# Calculation of minimum optical phonon frequency and elastic constant C44 for crystals that contain cobalt

Calculated values of the minimum optical phonon frequency and elastic constant C44 are reported here for 10 crystals that contain cobalt. All calculations were carried out in MACE at the MACE-MPA-0 level.

| crystal | min. optical phonon at Γ (cm⁻¹) | C44 (GPa) |
|---|---|---|
| TiCo4Mo (F-43m) | 36.43 | 69.19 |
| TaVCo4 (F-43m) | 47.68 | 67.35 |
| AlCoAg (P3m1) | 71.40 | 34.52 |
| Ga2Fe3Co3Rh2 (P4mm) | 77.22 | 116.35 |
| Ta2Co3Si4 (P-3m1) | 77.56 | 73.04 |
| CoCu (NiAs type) | 83.72 | 55.76 |
| CoNi2Ru (R3m) | 90.15 | 35.52 |
| Co3Pd3Si2Ge (P-6) | 99.30 | 91.41 |
| Ti3Co3Si2Sn (P-62m) | 105.79 | 95.41 |
| ZrCoO3 (R-3) | 132.20 | 56.58 |

The highest minimum optical phonon frequency in the table is found for ZrCoO3 (132.20 cm⁻¹), the lowest for TiCo4Mo (36.43 cm⁻¹). Across these crystals, the elastic constant C44 gives no clear indication of the minimum optical phonon frequency. The elastic constant C44 is nearly the same for CoCu (55.76 GPa) and ZrCoO3 (56.58 GPa), but the minimum optical phonon frequency differs clearly: 83.72 cm⁻¹ against 132.20 cm⁻¹.